The table lists density of states near the Fermi level and density for 10 crystals that contain silicon, calculated with rSCAN in VASP.

```
crystal             DOS within 0.2 eV of the Fermi level (states/eV per atom)  density (g/cm³)
Pd3Pt3Si2Ge (Amm2)                                                      0.199           12.876
HfCo2Si2 (I4/mmm)                                                       0.442            8.989
HfNi2Si2 (I4/mmm)                                                       0.484            8.783
TiTa3Si4 (Pm-3m)                                                        0.545            8.711
ZrPtSi2 (Pmc2_1)                                                        0.469            8.573
HfTi2Ni2Si3 (Pm)                                                        0.907            6.853
LiRh2Si2 (P4/mbm)                                                       0.217            6.649
ZrSi (Cmmm)                                                             0.396            5.428
MgSiAs2 (R-3m)                                                          0.369            4.480
TiSi (Cmmm)                                                             0.538            4.374
```

No clear relation between density and density of states near the Fermi level is seen in this table. Of all entries, Pd3Pt3Si2Ge shows the highest density (12.876 g/cm³) and TiSi the lowest (4.374 g/cm³).